The surface energy and mean nearest-neighbour distance of films with (10-10) faces

Below are 6 films with (10-10) faces with their surface energy and mean nearest-neighbour distance. Every value comes from a PET-MAD-S 1.6 calculation in UPET.

| crystal | crystal structure | film | surface energy (J/m²) | mean nearest-neighbour distance (Å) |
|---|---|---|---|---|
| Ta2NbC3(10-10) | P-3m1 | 8.2 Å | 3.612 | 2.0820 |
| NbVC2(10-10) | R-3m | 5.3 Å | 3.447 | 1.9608 |
| HfN(10-10) | NiAs type | 10.8 Å | 2.459 | 2.2165 |
| Ag(10-10) | hcp | 7.5 Å | 0.956 | 2.8522 |
| AuSn(10-10) | NiAs type | 15.0 Å | 0.686 | 2.8084 |
| GaSb(10-10) | wurtzite | 3.7 Å | 0.416 | 2.6243 |

In general, the mean nearest-neighbour distance is smaller where the surface energy is higher, though not in every case. Ag(10-10) and GaSb(10-10) go against the tendency. With 0.956 J/m² against 0.416 J/m², the surface energy of Ag(10-10) is higher, while its mean nearest-neighbour distance, 2.8522 Å, is larger than that of GaSb(10-10), 2.6243 Å. Of all entries, Ta2NbC3(10-10) shows the highest surface energy and GaSb(10-10) the lowest surface energy.